**Computed Fermi velocities of crystals of the Cu3Au type**

Here are Fermi velocities for 11 crystals of the Cu3Au type. The calculations used LDA and were carried out in Elk. The structures used here come from an earlier relaxation with PBEsol. Unlike the other columns, the mean atomic mass needs no calculation. It is fixed by the formula.

| crystal | mean atomic mass (u) | mean Fermi velocity (×10⁵ m/s) |
|---|---|---|
| GaPt3 | 163.74 | 3.6 |
| CuAu3 | 163.61 | 8.1 |
| La3Sn | 133.86 | 3.3 |
| InAg3 | 109.61 | 12.2 |
| Ag3As | 99.63 | 9.6 |
| Fe3Pt | 90.65 | 2.9 |
| Ca3Pb | 81.86 | 2.5 |
| NbZn3 | 72.26 | 5.5 |
| Ni3Ge | 62.18 | 1.6 |
| Cr3Ge | 57.15 | 2.3 |
| Ni3Si | 51.04 | 1.7 |

The Fermi velocity ranges from 1.6 ×10⁵ m/s for Ni3Ge to 12.2 ×10⁵ m/s for InAg3. Where the mean atomic mass is higher, the Fermi velocity is usually higher too. GaPt3 and InAg3 are one exception to this. The mean atomic mass of GaPt3 is higher (163.74 u against 109.61 u). Its Fermi velocity is lower (3.6 ×10⁵ m/s against 12.2 ×10⁵ m/s). Compare GaPt3 with CuAu3. Their mean atomic masses nearly match, at 163.74 u and 163.61 u. Their Fermi velocities do not, at 3.6 ×10⁵ m/s and 8.1 ×10⁵ m/s.